Calculations with r2SCAN+rVV10 in VASP supply the band gap and effective electron mass of 9 crystals of space group Amm2, which the following table sets side by side.

```json
[
  {"crystal": "CsNaTa2O6", "band gap (eV)": 2.8, "electron mass (mₑ)": 0.506},
  {"crystal": "SnPbTe2", "band gap (eV)": 0.4, "electron mass (mₑ)": 0.188},
  {"crystal": "InBAsN", "band gap (eV)": 1.2, "electron mass (mₑ)": 0.252},
  {"crystal": "RbNaTa2O6", "band gap (eV)": 2.6, "electron mass (mₑ)": 0.424},
  {"crystal": "AlB2PN2", "band gap (eV)": 1.1, "electron mass (mₑ)": 0.392},
  {"crystal": "KNaTa2O6", "band gap (eV)": 2.7, "electron mass (mₑ)": 0.417},
  {"crystal": "Y3BiSe2O4", "band gap (eV)": 2.2, "electron mass (mₑ)": 0.909},
  {"crystal": "Sn2SeS", "band gap (eV)": 0.4, "electron mass (mₑ)": 0.192},
  {"crystal": "NaTa2AgO6", "band gap (eV)": 2.6, "electron mass (mₑ)": 0.424}
]
```

The effective electron mass ranges from 0.188 mₑ for SnPbTe2 up to 0.909 mₑ for Y3BiSe2O4. Where the band gap is larger, the effective electron mass tends to be larger too.

The trend does not hold for KNaTa2O6 and Y3BiSe2O4. The band gap of KNaTa2O6 (2.7 eV) exceeds that of Y3BiSe2O4 (2.2 eV), while the effective electron mass of KNaTa2O6 (0.417 mₑ) is smaller than the 0.909 mₑ of Y3BiSe2O4. The 5 crystals that contain oxygen have a mean effective electron mass of 0.536 mₑ, while the others average 0.256 mₑ. In the series KNaTa2O6 0.417 mₑ, RbNaTa2O6 0.424 mₑ, CsNaTa2O6 0.506 mₑ, only one element changes, moving down a group of the periodic table, and the effective electron mass rises at every step.